Calculated formation energies of crystals of four elements

Here we compare 10 crystals of four elements in terms of their formation energies. The values were computed with PBE, using GPAW. It should be kept in mind that the mean atomic mass follows from the formula alone and is not a computed result.

```
crystal     structure  mean atomic mass (u)  formation energy (eV/atom)
Cd4HgTe3S2         Cm                 109.7                      -0.445
Y2GaSn2Sb        Amm2                 101.1                      -0.566
TaOsBi2O8         I-4                  76.4                      -1.500
AlSb3As2P2         Pm                  75.5                       0.006
Co2NiPdAs2      P-62m                  72.1                      -0.075
K2TaNbS6       P4/mmm                  54.4                      -0.995
TiCo2PdSi8     P4/mmm                  41.4                      -0.349
Ti2NbNiSi8       Pmm2                  39.3                      -0.338
ZrMoO4F2         Pmmm                  36.1                      -2.545
SrAs2H4O8         P-1                  24.6                      -1.421
```

No clear connection between the mean atomic mass and the formation energy emerges from these data. The formation energy spans a range from -2.545 eV/atom for ZrMoO4F2 to 0.006 eV/atom for AlSb3As2P2. Compare TaOsBi2O8 and AlSb3As2P2: the mean atomic mass is 76.4 u and 75.5 u, nearly identical, whereas the formation energy is -1.500 eV/atom and 0.006 eV/atom.